# Computed values of density of states near the Fermi level and defect formation energy across tellurium vacancies in crystals that contain selenium

The following table contains 11 tellurium vacancies in crystals that contain selenium. For each, the density of states near the Fermi level and defect formation energy were computed with PBEsol in VASP.

\begin{tabular}{lrrrr}
\hline
crystal & crystal structure & defect & DOS within 0.4 eV of the Fermi level (states/eV per atom) & defect formation energy (eV) \\
\hline
HfPtTe2Se2 & – & Te vacancy (next to 1 Hf and 2 Pt), sheet, cell of 35 atoms & 0.23 & 1.3 \\
In2TeSe & R-3m & Te vacancy, cell of 27 atoms & 0.36 & 1.2 \\
Mg4CdTe4Se & R-3m & Te vacancy (next to 3 Cd and 3 Mg), cell of 29 atoms & 0.14 & 2.0 \\
Y2TeSe & R-3m & Te vacancy, cell of 27 atoms & 0.48 & 3.5 \\
CdSnTeSe & R3m & Te vacancy, cell of 27 atoms & 0.21 & 1.7 \\
PdPtTe2Se2 & P3m1 & Te vacancy (site 4 of 4), cell of 35 atoms & 0.37 & 1.2 \\
Pt2TeSe2S & Cm & Te vacancy, cell of 35 atoms & 0.31 & 1.9 \\
Mo4Te6SeS & – & Te vacancy (site 3 of 6), sheet, cell of 23 atoms & 0.39 & 1.7 \\
Sn4Te3SeS4 & Cm & Te vacancy (site 2 of 3), cell of 23 atoms & 0.23 & 0.6 \\
PdTeSe & P3m1 & Te vacancy, cell of 26 atoms & 0.49 & 1.9 \\
Hf3Te2Se2S2 & – & Te vacancy, sheet, cell of 26 atoms & 0.31 & 2.3 \\
\hline
\end{tabular}

Sorting the crystals by density of states near the Fermi level does not bring out any consistent trend in the defect formation energy. The highest defect formation energy in the table belongs to the Te vacancy in Y2TeSe (3.5 eV), the lowest to the Te vacancy in Sn4Te3SeS4 (0.6 eV). Only neutral defects are considered, and the energies refer to exchange of atoms with the pure elements.